## Density and volume per atom of crystals that contain nitrogen

The table lists the calculated density and volume per atom of 8 crystals that contain nitrogen, obtained with LDA in SIESTA 5.4.2. Mean atomic masses derive from the formulas, not from the calculations.

```
crystal           density (g/cm³)  volume per atom (Å³)  mean atomic mass (u)
Zr2Hf2C3N (R3m)            10.122                12.088                 73.68
TiWN2 (Pmm2)               11.279                 9.559                 64.93
InN (NiAs type)             8.331                12.839                 64.41
LiCuPbN2 (P-4m2)            8.082                12.562                 61.14
GaIn4N5 (R3m)               6.866                14.487                 59.90
Nb2VN3 (P-6m2)              7.852                 9.826                 46.46
InBN2 (R32)                 5.221                12.217                 38.41
BeSiN2 (P-6m2)              2.930                 9.224                 16.28
```

The mean atomic mass of these crystals shows no clear dependence on their volume per atom. The volume per atom ranges from 9.224 Å³ for BeSiN2 to 14.487 Å³ for GaIn4N5. The volume per atom of Zr2Hf2C3N (12.088 Å³) is close to that of InBN2 (12.217 Å³), while the mean atomic mass is 73.68 u and 38.41 u respectively. For the 3 crystals that contain indium, the mean volume per atom is 13.181 Å³, against 10.652 Å³ for the others.